Crystals that contain gallium: mean nearest-neighbour distance and density

Tblite calculations with GFN1-xTB provided the mean nearest-neighbour distance and density of the 15 crystals that contain gallium in the table. The mean atomic mass is determined by the formula and requires no calculation.

```
crystal        structure  mean nearest-neighbour distance (Å)  mean atomic mass (u)  density (g/cm³)
AlGa5As6            P3m1                                 2.48                 68.76             4.82
AlGa2In2As2P3         Cm                                 2.42                 63.88             4.53
Al3GaInAs5           R3m                                 2.44                 64.01             4.63
Al4GaInAs6          C222                                 2.42                 61.83             4.54
Al3Ga4P7             R3m                                 2.42                 41.19             3.11
Ga2In2AsP3           R3m                                 2.48                 67.12             4.56
Ga3SbAs3P             Pm                                 2.47                 73.33             5.32
Ga5InAs6              Cm                                 2.48                 76.08             5.23
GaAlAs2             Ima2                                 2.44                 61.64             4.49
AlGa2In2As5        I-4m2                                 2.50                 77.07             5.24
Ga3AsP2            I-4m2                                 2.45                 57.67             4.17
ScGa3N4               Pm                                 1.96                 38.77             5.39
Ga2InAs3           I-4m2                                 2.49                 79.84             5.40
Al3Ga2As5          I-4m2                                 2.43                 59.50             4.37
Ga2In2AsP3            Cm                                 2.45                 67.12             4.60
```

Of the crystals listed, AlGa2In2As5 has the largest mean nearest-neighbour distance (2.50 Å) and ScGa3N4 the smallest (1.96 Å). The table shows a tendency for the mean nearest-neighbour distance to rise with the mean atomic mass. AlGa2In2As2P3 and Ga3AsP2 are one exception. AlGa2In2As2P3 has the higher mean atomic mass of the two, 63.88 u compared with 57.67 u, while its mean nearest-neighbour distance, 2.42 Å, is smaller than that of Ga3AsP2, 2.45 Å. Some of the crystals considered exist only on paper, and calculations of this type do not show whether all of them can be produced.